# Calculated band gaps of crystals that contain oxygen

Below are 18 crystals that contain oxygen with their band gaps. The values come from r2SCAN+D3(BJ) calculations run in VASP 6.6.1. The structures come from an earlier relaxation with r2SCAN. The mean atomic mass comes from the formula alone, not from the calculations.

```
crystal              mean atomic mass (u)  band gap (eV)
Al2SiO5 (Cmcm)                       20.3            6.6
Al2SiO5 (C2/c)                       20.3            6.9
Al2SiO5 (Pnma)                       20.3            6.0
KClO3 (P2_1/m)                       24.5            6.0
Mg3CuO4 (Pm-3m)                      25.1            0.0
Na4GeO3 (Cc)                         26.6            2.3
CsPH2O4 (P2_1/m)                     28.7            6.0
MgZnO2 (Cm)                          30.4            2.4
MgCu3O4 (Pm-3m)                      34.9            0.0
GeO2 (P4_12_12)                      34.9            4.1
SrMgO2 (Cmcm)                        36.0            4.4
Si2GeSn3O12 (P2)                     37.6            3.1
SrCu2O3 (Cmmm)                       43.8            0.0
BaSr2Ge3O9 (P4/mmm)                  45.0            0.5
CsO2 (I4/mmm)                        55.0            0.0
InCdCuO3 (P3m1)                      56.5            0.0
Sb2O3 (Pccn)                         58.3            2.5
Ba2SnPbO6 (P4/mmm)                   69.7            0.0
```

Taken as a group, the 3 crystals that contain aluminium have a mean band gap of 6.5 eV. The remaining crystals have a mean of 2.1 eV. Where the mean atomic mass is higher, the band gap is mostly smaller. Si2GeSn3O12 and Mg3CuO4 go against this. Although Si2GeSn3O12 has the higher mean atomic mass of the two (37.6 u and 25.1 u), its band gap of 3.1 eV is larger than the 0.0 eV of Mg3CuO4.